### Outward shift of the neighbours and maximum shift of a host atom of gallium vacancies

Each of the 13 gallium vacancies in the table was calculated with PET-OMAD-S in UPET 0.3.1, and the table gives the resulting outward shift of the neighbours and maximum shift of a host atom.

| crystal | crystal structure | defect | mean outward shift of neighbours (Å) | max. shift of a host atom (Å) |
|---|---|---|---|---|
| Ga2Cu | P4/mmm | Ga vacancy, cell of 23 atoms | -0.084 | 0.167 |
| AlGa4As5 | Cm | Ga vacancy (site 3 of 4), cell of 29 atoms | -0.292 | 0.305 |
| Ga6AsP2N3 | Cm | Ga vacancy (site 1 of 6), cell of 23 atoms | -0.356 | 0.513 |
| Ga6As3P2N | Cm | Ga vacancy (site 2 of 6), cell of 35 atoms | 0.366 | 0.413 |
| Ga6SbAs5 | R3 | Ga vacancy (site 3 of 4), cell of 23 atoms | -0.165 | 0.231 |
| Li2GaRh | F-43m | Ga vacancy, cell of 31 atoms | -0.179 | 0.518 |
| Al2GaP3 | C222 | Ga vacancy, cell of 23 atoms | -0.094 | 0.121 |
| Ga2InSbAs2 | Imm2 | Ga vacancy, −1% biaxial strain in the (001) plane, cell of 29 atoms | -0.330 | 0.593 |
| Ga2BiSb | R3m | Ga vacancy (next to 3 Bi and 1 Sb), cell of 27 atoms | -0.451 | 0.492 |
| GaAlP2 | P3m1 | Ga vacancy (site 1 of 3), cell of 35 atoms | -0.148 | 0.216 |
| Ga5InAs4P2 | Pm | Ga vacancy (site 3 of 5), cell of 23 atoms | -0.180 | 0.353 |
| Ga4SbAs2P | P3m1 | Ga vacancy (next to 1 As and 3 Sb), cell of 31 atoms | -0.381 | 0.426 |
| GaIn | CsCl type | Ga vacancy, cell of 31 atoms | -0.094 | 0.094 |

In most pairs of crystals, the one with the larger outward shift of the neighbours has the smaller maximum shift of a host atom. A departure from this pattern is seen for the Ga vacancy in Ga6As3P2N and the Ga vacancy in GaAlP2. Their outward shifts of the neighbours are 0.366 Å and -0.148 Å, so the Ga vacancy in Ga6As3P2N has the larger outward shift of the neighbours, but the maximum shifts of a host atom are 0.413 Å and 0.216 Å, so the maximum shift of a host atom of the Ga vacancy in Ga6As3P2N is larger. Among the 3 crystals that contain aluminium, the maximum shift of a host atom averages 0.214 Å. For the remaining crystals, the average is 0.380 Å. In maximum shift of a host atom, the table spans from the Ga vacancy in GaIn, at 0.094 Å, up to the Ga vacancy in Ga2InSbAs2, at 0.593 Å.